The table below lists the mean nearest-neighbour distance and minimum direct gap of 10 single layers. All values were calculated with PBEsol in GPAW.

| crystal | mean nearest-neighbour distance (Å) | minimum direct gap (eV) |
|---|---|---|
| ZnSnO2 | 2.05 | 3.29 |
| Mg2Br3F | 2.47 | 2.34 |
| PtAsF | 2.33 | 2.04 |
| HfTiN2Cl2 | 2.25 | 1.90 |
| TaReSe2S2 | 2.43 | 1.42 |
| TaReSe4 | 2.52 | 1.31 |
| InSb3S6 | 2.62 | 1.19 |
| InGeSbTe4 | 2.91 | 0.71 |
| Pt2SnTe6 | 2.70 | 0.66 |
| Ga2Sb2Te3S3 | 2.46 | 0.50 |

Among these crystals, the minimum direct gap is largest for ZnSnO2 and smallest for Ga2Sb2Te3S3, with values of 3.29 eV and 0.50 eV respectively. The table suggests an inverse connection between mean nearest-neighbour distance and minimum direct gap. Crystals with a larger mean nearest-neighbour distance usually show a smaller minimum direct gap. Not every crystal fits this picture. For InSb3S6 the mean nearest-neighbour distance is 2.62 Å, which is larger than the 2.46 Å of Ga2Sb2Te3S3, but for Ga2Sb2Te3S3 the minimum direct gap is 0.50 eV, and that of InSb3S6, 1.19 eV, is larger. Another exception is found when Mg2Br3F is compared with HfTiN2Cl2. The mean nearest-neighbour distance of Mg2Br3F is larger, at 2.47 Å compared with 2.25 Å for HfTiN2Cl2, but its minimum direct gap of 2.34 eV is larger than the value of 1.90 eV for HfTiN2Cl2. The 3 crystals that contain tellurium have a mean minimum direct gap of 0.62 eV, while the others have a mean of 1.93 eV. Although Mg2Br3F and Ga2Sb2Te3S3 have almost equal mean nearest-neighbour distance, 2.47 Å and 2.46 Å, their values of minimum direct gap are clearly different, 2.34 eV and 0.50 eV.